**Calculated density, formation energy and mean nearest-neighbour distance of crystals of three elements**

Listed below are the density, formation energy and mean nearest-neighbour distance of 11 crystals of three elements, as calculated using PET-OMAD-S and the UPET code.

\begin{tabular}{lrrrr}
\hline
crystal & structure & density (g/cm³) & formation energy (eV/atom) & mean nearest-neighbour distance (Å) \\
\hline
AuSn2Sb2 & Pban & 8.9 & -0.006 & 2.90 \\
Ge5Sn3Sb4 & P2 & 7.0 & 0.132 & 2.86 \\
SnSeS & C2 & 5.2 & -0.386 & 2.62 \\
GaIr2Sb & P-6m2 & 13.5 & -0.196 & 2.60 \\
In2AsP & Cm & 5.2 & -0.199 & 2.57 \\
In4P3N & Amm2 & 5.2 & -0.050 & 2.36 \\
Al2Ga3P5 & Cm & 3.4 & -0.467 & 2.36 \\
Hf3NbC4 & Pm-3m & 11.8 & -0.942 & 2.28 \\
Ti3SnC2 & P6\_3/mmc & 6.1 & -0.893 & 2.24 \\
Ga2InN3 & Cm & 6.5 & -0.380 & 1.98 \\
AlB5N6 & R3 & 3.5 & -1.222 & 1.59 \\
\hline
\end{tabular}

Crystals with a larger mean nearest-neighbour distance tend to have a higher formation energy as well. Not all crystals follow this pattern. The mean nearest-neighbour distance is larger for SnSeS (2.62 Å) than for In4P3N (2.36 Å), whereas the formation energy of SnSeS (-0.386 eV/atom) is lower than that of In4P3N (-0.050 eV/atom). A further exception is found for Al2Ga3P5 and Ga2InN3. Although Al2Ga3P5 has the larger mean nearest-neighbour distance (2.36 Å against 1.98 Å), its formation energy is lower than that of Ga2InN3 (-0.467 eV/atom against -0.380 eV/atom). Of all entries, Ge5Sn3Sb4 shows the highest formation energy, 0.132 eV/atom, and AlB5N6 the lowest, -1.222 eV/atom. For the 3 crystals that contain antimony, the mean formation energy amounts to -0.023 eV/atom. The remaining crystals average -0.567 eV/atom.